## Computed effective electron mass, density, shear modulus and volume per atom for a set of crystals that contain tin

The table lists the effective electron mass, density, shear modulus and volume per atom of 7 crystals that contain tin, calculated with PBEsol in the unnamed plane-wave code.

```
crystal                electron mass (mₑ)  density (g/cm³)  shear modulus (GPa)  volume per atom (Å³)
Cs2SnF6 (Fm-3m)                       0.7              4.3                  5.7                21.252
ThPdSn (half-Heusler)                 0.2             10.0                 44.5                25.196
Mg3ZnSn2O8 (R-3m)                     0.2              5.3                 61.4                11.352
Mg3ZnSiSnO8 (R3m)                     0.3              4.7                 70.6                10.482
SiGe3Sn2N8 (C2)                       0.2              5.8                 75.5                12.095
Mg4Si2GeSnN8 (P1)                     0.3              4.0                 84.3                11.709
Si2Ge3SnN8 (C2)                       0.3              5.3                 96.2                11.280
```

The highest density in the set belonged to ThPdSn, at 10.0 g/cm³, while Mg4Si2GeSnN8 had the lowest density, at 4.0 g/cm³. When the crystals were compared pairwise, the one with the higher density usually had the smaller effective electron mass. Compared with Mg4Si2GeSnN8, Cs2SnF6 had a higher density (4.3 g/cm³ against 4.0 g/cm³) but a larger effective electron mass (0.7 mₑ against 0.3 mₑ), contrary to the trend.

These results do not indicate whether every crystal can be made. Some of the structures exist only as theoretical proposals.